On the elastic constant C12, elastic constant C13, elastic constant C33 and lattice parameter a of crystals of space group R3m that contain carbon

The table that follows gives calculated values of elastic constant C12, elastic constant C13, elastic constant C33 and lattice parameter a for 15 crystals of space group R3m that contain carbon. All calculations were run in UPET with PET-OMAD-S. It should be kept in mind that calculations like these cannot tell whether all of the crystals can be made. Several exist only on paper.

```
crystal	C12 (GPa)	C13 (GPa)	C33 (GPa)	a (Å)
Ti3VWC5	152.76	190.7	442.22	3.02
ZrMoCN	169.32	174.8	403.76	3.15
ZrVWC2	113.16	154.1	400.00	3.08
TaSiC2	112.37	128.6	387.32	3.20
VGaGeC	81.00	110.2	213.49	3.22
ScTiCN	104.53	108.2	433.43	3.09
ZrNbC	103.03	96.9	243.31	3.21
TaAlSiC	117.34	96.3	316.30	3.03
ZrHfAl4C5	128.03	85.2	354.56	3.32
ZrSi4C5	99.19	77.9	426.08	3.15
HfNbC	109.27	76.6	266.45	3.19
HfTiC	74.48	62.6	218.96	3.16
ZnGeSeC	50.81	50.9	237.02	3.47
In2CS	53.38	34.0	126.60	3.80
LiCSN	9.90	8.4	72.72	4.15
```

- A higher elastic constant C33 generally goes along with a smaller lattice parameter a in this table.
- Counter to this trend, the elastic constant C33 of ZrHfAl4C5 (354.56 GPa) is higher than that of HfTiC (218.96 GPa), and yet the lattice parameter a of ZrHfAl4C5 (3.32 Å) is larger than that of HfTiC (3.16 Å).
- Another departure concerns ZrMoCN, whose elastic constant C33 of 403.76 GPa is higher than the 316.30 GPa of TaAlSiC. Even so, the lattice parameter a of ZrMoCN (3.15 Å) is larger than that of TaAlSiC (3.03 Å).
- No crystal in the table exceeds LiCSN in lattice parameter a (4.15 Å), and none falls below Ti3VWC5 (3.02 Å).